# A table of maximum atomic spin moment and gap between filled and empty levels for point defects in crystals that contain indium

The maximum atomic spin moment and gap between filled and empty levels of 8 point defects in crystals that contain indium were calculated with r2SCAN+D4 in VASP 6.6.1, and the results are collected in the following table. The crystal structures used here had been relaxed beforehand with another method, r2SCAN.

```
crystal       crystal structure                                                defect  max. spin moment of an atom (μB)  gap between filled and empty levels (eV)
InGaZnO4                    R3m                            Sr-doped, cell of 28 atoms                             0.078                                     0.000
Al2GaInS6                    R3                            Hg-doped, cell of 30 atoms                             0.092                                     0.000
Ga2In3Sb2As3                R3m  In vacancy (next to 1 As and 3 Sb), cell of 29 atoms                             0.122                                     0.000
AlIn3N4                      Pm                             C-doped, cell of 32 atoms                             0.291                                     0.150
Al3Ga2In3N8                  Pm                                               6.25% C                             0.328                                     0.397
Al2InN3                    P3m1                            Cd-doped, cell of 36 atoms                             0.400                                     0.046
Al2GaIn3N6                   Cm                      N interstitial, cell of 25 atoms                             0.402                                     0.710
In2O3                      R-3c                                               8.33% N                             0.569                                     1.004
```

Broadly speaking, the crystals with a larger gap between filled and empty levels are also those with a larger maximum atomic spin moment, though the link is a tendency rather than a rule. C-doped AlIn3N4 and Cd-doped Al2InN3 go against this tendency. C-doped AlIn3N4 has the larger gap between filled and empty levels (0.150 eV against 0.046 eV), yet its maximum atomic spin moment is smaller: 0.291 μB against 0.400 μB.